For 11 crystals that contain zinc, the density of states near the Fermi level and Fermi velocity were computed with vdW-DF-C09 using SIESTA, and the results are collected in the following table.

```
crystal,structure,DOS within 0.2 eV of the Fermi level (states/eV per atom),mean Fermi velocity (×10⁵ m/s)
ZnNiPt2,P4/mmm,1.04,3.32
LaZn,CsCl type,0.95,4.67
TiZnNi2,Heusler,0.75,3.58
VZn3,Cu3Au type,0.46,3.83
ZnNiBi2,P-3m1,0.42,6.48
ZnNiAu2,P4/mmm,0.38,5.14
MgZnAg2,Heusler,0.25,13.75
LiMg2Zn,Heusler,0.25,11.22
ZnAg,CsCl type,0.24,14.38
MgZnTe2,R-3m,0.23,4.30
ZnSnS2,P4/mmm,0.21,7.83
```

The lowest density of states near the Fermi level was calculated for ZnSnS2, 0.21 states/eV per atom, whereas ZnNiPt2 reaches the highest density of states near the Fermi level in the set, 1.04 states/eV per atom. When the crystals are compared in pairs, the one with the higher Fermi velocity usually has the lower density of states near the Fermi level.

This does not hold for ZnNiBi2 compared with MgZnTe2. With a higher Fermi velocity, 6.48 ×10⁵ m/s versus 4.30 ×10⁵ m/s, ZnNiBi2 nonetheless has a higher density of states near the Fermi level, 0.42 states/eV per atom versus 0.23 states/eV per atom. A further exception is found for LaZn and VZn3: LaZn has the higher Fermi velocity (4.67 ×10⁵ m/s against 3.83 ×10⁵ m/s), yet its density of states near the Fermi level is higher than that of VZn3 (0.95 states/eV per atom against 0.46 states/eV per atom). Averaged over the 3 crystals that contain magnesium, the density of states near the Fermi level is 0.24 states/eV per atom. For the remaining crystals the mean is 0.56 states/eV per atom.